Listed below are 7 crystals of space group Imma that contain oxygen with their lattice parameter b and lattice parameter a. All values were calculated with rev-vdW-DF2 in VASP 6.6.1.

| crystal | b (Å) | a (Å) |
|---|---|---|
| CdSnO2 | 5.8426 | 5.5552 |
| SnPb3O4 | 5.6345 | 5.6185 |
| MgSnO2 | 5.5747 | 5.5205 |
| GeSnO2 | 5.2710 | 5.2469 |
| CuSnO2 | 5.4573 | 5.3598 |
| ZnSnO2 | 5.5703 | 5.4880 |
| SnPbO2 | 5.5916 | 5.5358 |

The lattice parameter b ranges from 5.2710 Å for GeSnO2 to 5.8426 Å for CdSnO2. Where the lattice parameter a is larger, the lattice parameter b is mostly larger too. An exception is seen with SnPb3O4 and CdSnO2: SnPb3O4 has the larger lattice parameter a (5.6185 Å against 5.5552 Å), yet its lattice parameter b (5.6345 Å) is smaller than that of CdSnO2 (5.8426 Å).